Crystals that contain lutetium: bulk modulus, minimum optical phonon frequency and maximum zone-centre phonon frequency without LO shift

Here are the calculated bulk modulus, minimum optical phonon frequency and maximum zone-centre phonon frequency without LO shift of 8 crystals that contain lutetium. Method: PET-OMat-S, run in UPET.

| crystal | structure | bulk modulus (GPa) | min. optical phonon at Γ (cm⁻¹) | max. phonon at Γ, no LO shift (cm⁻¹) |
|---|---|---|---|---|
| LuYMgAl | F-43m | 54.0 | 126.0 | 235.0 |
| LuYFe4 | F-43m | 69.2 | 128.4 | 250.4 |
| LuCoNiO4 | R3m | 140.5 | 88.9 | 647.6 |
| LuFe4P12 | Im-3 | 151.6 | 42.2 | 403.6 |
| LiLu4ScS8 | F-43m | 57.8 | 48.2 | 335.3 |
| LuZrHf2 | Pmm2 | 83.4 | 74.3 | 152.8 |
| Lu2FeRuSi2 | P-4m2 | 103.5 | 89.5 | 386.7 |
| LuMnCoSi2 | I-4m2 | 129.8 | 127.3 | 405.5 |

The maximum zone-centre phonon frequency without LO shift and the bulk modulus mostly go together: a higher maximum zone-centre phonon frequency without LO shift usually means a higher bulk modulus. Not all crystals follow this. LiLu4ScS8 has a higher maximum zone-centre phonon frequency without LO shift than LuZrHf2, 335.3 cm⁻¹ against 152.8 cm⁻¹. Its bulk modulus, 57.8 GPa, is still lower than the 83.4 GPa of LuZrHf2.